This table gives calculated values of the mean nearest-neighbour distance and density for 12 crystals that contain oxygen, obtained with PET-MAD-S 1.6 in UPET.

```
crystal             mean nearest-neighbour distance (Å)  density (g/cm³)
MgO (R-3m)                                         2.10             3.57
ScPO4 (I4_1/amd)                                   1.64             3.69
YAlO3 (P6_3/mmc)                                   1.93             4.63
Ca2FeMoO6 (P2_1/c)                                 2.01             5.02
WMo2TeO12 (P4)                                     1.85             5.48
TiCrRu2O8 (P2/m)                                   1.91             5.89
CuAgO4 (Amm2)                                      1.94             6.15
BiPO4 (Cmcm)                                       1.68             6.26
HfTiSn2O6 (Amm2)                                   1.96             6.82
AlAuSb4O12 (P2/m)                                  2.00             6.90
MgWO4 (P2/c)                                       1.87             6.91
Hf2GeSnO8 (Cmmm)                                   1.97             8.07
```

The mean nearest-neighbour distance is largest for MgO (2.10 Å) and smallest for ScPO4 (1.64 Å). In this set of crystals, density and mean nearest-neighbour distance appear to be unrelated.